For 16 silicon-doped crystals, we calculated the change in volume per atom and distance to the site's neighbours with PBEsol, using VASP. The results are given below.

```
crystal      crystal structure                                                             defect  change in volume (%)  mean distance to neighbours (Å)
GaBO3                     R-3c                                         Si-doped, cell of 40 atoms                  3.18                            1.674
AlGaPN                    P3m1                                         Si-doped, cell of 32 atoms                  5.02                            1.768
Al2GaInN4                   Pm                                         Si-doped, cell of 32 atoms                 -0.53                            1.777
Ga2InN3                  I-4m2  Si-doped, +2% biaxial strain in the (001) plane, cell of 30 atoms                 -0.28                            1.800
La2AlFeO6                  R-3                                         Si-doped, cell of 40 atoms                 -1.95                            1.805
Al2O3                     R-3c                                         Si-doped, cell of 40 atoms                  1.31                            2.023
TiW3C2N2                  P3m1                                         Si-doped, cell of 32 atoms                  3.06                            2.308
Ga2In2SbAs3                R3m                                         Si-doped, cell of 32 atoms                  0.31                            2.474
InN                  rock salt                                         Si-doped, cell of 32 atoms                  4.97                            2.520
In4SbP3                  P-43m                                         Si-doped, cell of 32 atoms                 -1.71                            2.533
Lu6ZnSnC2               P4/mmm                                         Si-doped, cell of 30 atoms                  4.71                            2.564
Al3Ga2Sb5                  R3m                                         Si-doped, cell of 30 atoms                  0.27                            2.640
AlGaIn2Sb4                Pmm2                                         Si-doped, cell of 32 atoms                  0.81                            2.642
GaAlSb2                     Pm                                         Si-doped, cell of 24 atoms                  0.55                            2.646
Y2H2C                    P-3m1                                         Si-doped, cell of 30 atoms                  3.60                            2.727
Al5Mo                   P6_322                                         Si-doped, cell of 36 atoms                 -0.49                            2.767
```

Across these crystals, the distance to the site's neighbours does not follow the change in volume per atom in any clear way. The distance to the site's neighbours is largest for Si-doped Al5Mo (2.767 Å) and smallest for Si-doped GaBO3 (1.674 Å).